## Debye temperature and elastic constant C12 of crystals of four elements

The table lists the Debye temperature and elastic constant C12 of 9 crystals of four elements. All values were calculated with SevenNet-l3i5 in SevenNet 0.13.0.

```
crystal	elastic Debye temperature (K)	C12 (GPa)
SrAl2GaAs (P3m1)	223.15	41
Mg2Zn3TeSe4 (R3m)	226.58	34
YCd4SbO4 (P4/mmm)	229.94	69
LiGa2CuSe4 (I-4)	234.93	35
AlInCd3O6 (R3m)	294.67	100
ZrNbPb2O6 (P4/mmm)	369.17	146
Sr2HfPbO6 (Fm-3m)	406.53	79
Zr2HfCN2 (I4/mmm)	562.06	204
HfVCN (R3m)	583.13	230
```

The largest value of the elastic constant C12 is 230 GPa, for HfVCN. The smallest is 34 GPa, for Mg2Zn3TeSe4. Crystals with a higher elastic constant C12 mostly have a higher Debye temperature. One exception is SrAl2GaAs. It has a higher elastic constant C12 than Mg2Zn3TeSe4 (41 GPa against 34 GPa), but a lower Debye temperature (223.15 K against 226.58 K).